For 11 films with (11-20) faces that contain titanium, the work function, mean nearest-neighbour distance and density of states near the Fermi level listed in the table are results of calculations carried out with GPAW at the PBEsol level.

```
crystal         crystal structure                    film  work function (eV)  mean nearest-neighbour distance (Å)  DOS within 0.2 eV of the Fermi level (states/eV per atom)
TiCu(11-20)               WC type                   4.0 Å                3.67                                 2.57                                                      1.265
TiS(11-20)                WC type                   8.1 Å                3.68                                 2.41                                                      0.933
Ti3Ni2(11-20)                   –  7 Å, Ni at the surface                4.58                                 2.37                                                      0.996
ZrTiC2(11-20)                R-3m                   9.6 Å                3.51                                 2.12                                                      0.367
Ti2CO(11-20)                 R-3m                   7.5 Å                3.26                                 2.04                                                      0.472
TiNiSi4(11-20)               R-3m                   5.5 Å                4.69                                 2.33                                                      0.586
Ti2Sn(11-20)             P6_3/mmc                   9.4 Å                4.35                                 2.76                                                      0.952
HfTi2(11-20)                P-6m2                   4.7 Å                3.77                                 2.71                                                      1.936
TiP(11-20)               P6_3/mmc                   8.6 Å                4.31                                 2.38                                                      0.687
TiMoC(11-20)                 P3m1                   4.5 Å                3.60                                 2.02                                                      0.830
TiRh(11-20)                  R-3m                   8.8 Å                3.94                                 2.55                                                      1.080
```

The highest density of states near the Fermi level in the set belongs to HfTi2(11-20) (1.936 states/eV per atom), and the lowest to ZrTiC2(11-20) (0.367 states/eV per atom). Taken together, the entries show the mean nearest-neighbour distance growing with the density of states near the Fermi level in most cases, so that a higher density of states near the Fermi level mostly goes with a larger mean nearest-neighbour distance. One departure from the trend concerns TiCu(11-20) and Ti2Sn(11-20). Although the density of states near the Fermi level of TiCu(11-20) is higher, at 1.265 states/eV per atom compared with 0.952 states/eV per atom, its mean nearest-neighbour distance is smaller, 2.57 Å against 2.76 Å. A further exception is found in Ti3Ni2(11-20) and TiS(11-20): Ti3Ni2(11-20) has the higher density of states near the Fermi level (0.996 states/eV per atom against 0.933 states/eV per atom), yet its mean nearest-neighbour distance of 2.37 Å is smaller than the 2.41 Å of TiS(11-20).